# The maximum atomic spin moment, formation energy and band gap on the k-point mesh of crystals of space group P4/mmm

For 8 crystals of space group P4/mmm, the table gives the maximum atomic spin moment, formation energy and band gap on the k-point mesh as calculated with PBE+U. The calculations were run in VASP. A gap below 0.1 eV counts as zero.

| crystal | max. spin moment of an atom (μB) | formation energy (eV/atom) | gap on the k-point mesh (eV) |
|---|---|---|---|
| Rb2MgCoF6 | 2.8 | -3.08 | 3.1 |
| CsKMn2F6 | 4.7 | -3.02 | 4.4 |
| Cs2MgNiF6 | 1.8 | -3.01 | 5.1 |
| Ba2LaCr3O8 | 2.9 | -2.79 | 0.0 |
| Cs4NiCuF8 | 1.9 | -2.61 | 0.2 |
| Ba4CrRuO8 | 2.7 | -2.60 | 0.0 |
| Gd4PdPt15 | 6.9 | -0.72 | 0.0 |
| GdY4Zn5 | 7.1 | -0.36 | 0.0 |

Across most of the table, the crystals with a higher formation energy are the ones with a smaller band gap on the k-point mesh. Rb2MgCoF6 and Cs2MgNiF6 are one counterexample. The formation energy of Cs2MgNiF6 (-3.01 eV/atom) is higher than that of Rb2MgCoF6 (-3.08 eV/atom), but the band gap on the k-point mesh of Cs2MgNiF6 (5.1 eV) is larger than that of Rb2MgCoF6 (3.1 eV). The 4 crystals that contain fluorine have a mean formation energy of -2.93 eV/atom, against -1.62 eV/atom for the rest.